# Calculated density and lattice parameter a for crystals with the bcc structure

Below are the density and lattice parameter a of 7 crystals with the bcc structure, all computed with SCAN using JDFTx 1.7.0.

```
crystal	density (g/cm³)	a (Å)
Zn	7.5	3.075
Pd	12.0	3.091
Pt	21.1	3.131
Mo	10.3	3.141
Al	2.6	3.234
In	7.6	3.696
Pb	11.8	3.877
```

There is no clear link between lattice parameter a and density here. The highest density belongs to Pt at 21.1 g/cm³, the lowest density to Al at 2.6 g/cm³.